**Computed gap between filled and empty levels, substitution energy, distance to the site's neighbours and change in volume per atom for point defects in crystals that contain tantalum**

This table gives calculated gap between filled and empty levels, substitution energy, distance to the site's neighbours and change in volume per atom for 7 point defects in crystals that contain tantalum. The calculations used r2SCAN and were run in the unnamed plane-wave code.

```
crystal   crystal structure                      defect  gap between filled and empty levels (eV)  substitution energy (eV)  mean distance to neighbours (Å)  change in volume (%)
TaNbN2               Cmc2_1  Mo-doped, cell of 32 atoms                                     0.000                      1.54                             2.22                 -0.46
Ta2O5                  C2/c  Ag-doped, cell of 28 atoms                                     0.663                     13.80                             2.01                 -0.85
MgTa2O6            P4_2/mnm  Ag-doped, cell of 36 atoms                                     0.000                      6.97                             2.24                  2.04
LiTaO3                  R3c  Au-doped, cell of 70 atoms                                     2.202                     12.29                             2.00                 -0.32
Ca2Ta2O7              Fd-3m   P-doped, cell of 44 atoms                                     0.488                      8.39                             2.38                  3.14
Ta3S5                    P1  Nb-doped, cell of 32 atoms                                     0.000                     -0.21                             2.47                  0.28
TaP                  I4_1md  Zr-doped, cell of 36 atoms                                     0.000                     -0.46                             2.58                  0.85
```

Of the crystals listed, Zr-doped TaP has the largest distance to the site's neighbours, at 2.58 Å, and Au-doped LiTaO3 has the smallest, at 2.00 Å. Across the table, the distance to the site's neighbours is usually smaller where the substitution energy is higher. Compared with Mo-doped TaNbN2, P-doped Ca2Ta2O7 has a higher substitution energy (8.39 eV versus 1.54 eV) but a larger distance to the site's neighbours (2.38 Å versus 2.22 Å), contrary to the general pattern. The 4 crystals that contain oxygen have a mean distance to the site's neighbours of 2.16 Å, compared with 2.42 Å for the rest.

All defects considered are neutral. Their energies are given for atoms exchanged with the pure elements.